I ran PBE calculations in VASP 6.6.1 on 9 crystals of space group P-6 that contain carbon, and the table below collects their formation energy, lattice parameter a and density.

```json
[
  {"crystal": "TaVC2", "formation energy (eV/atom)": -0.028, "a (Å)": 5.0912, "density (g/cm³)": 9.7},
  {"crystal": "Ta3V2CrC6", "formation energy (eV/atom)": -0.004, "a (Å)": 5.1259, "density (g/cm³)": 9.7},
  {"crystal": "Ta2NbC3", "formation energy (eV/atom)": -0.129, "a (Å)": 5.3017, "density (g/cm³)": 11.1},
  {"crystal": "TaNbCN", "formation energy (eV/atom)": -0.713, "a (Å)": 5.2794, "density (g/cm³)": 10.4},
  {"crystal": "TaCrC2", "formation energy (eV/atom)": 0.112, "a (Å)": 5.0912, "density (g/cm³)": 10.0},
  {"crystal": "Ca2Hg2SeC", "formation energy (eV/atom)": -0.095, "a (Å)": 7.6274, "density (g/cm³)": 7.0},
  {"crystal": "Ca2Hg2CS", "formation energy (eV/atom)": -0.110, "a (Å)": 7.5307, "density (g/cm³)": 6.8},
  {"crystal": "Ca2Hg2TeC", "formation energy (eV/atom)": 0.017, "a (Å)": 7.7597, "density (g/cm³)": 7.0},
  {"crystal": "Sr2Hg2TeC", "formation energy (eV/atom)": -0.050, "a (Å)": 8.0140, "density (g/cm³)": 7.2}
]
```

The formation energy does not follow the lattice parameter a in any clear way here. The lattice parameter a hardly differs between Ta2NbC3 (5.3017 Å) and TaNbCN (5.2794 Å), while the formation energy does, at −0.129 eV/atom against −0.713 eV/atom.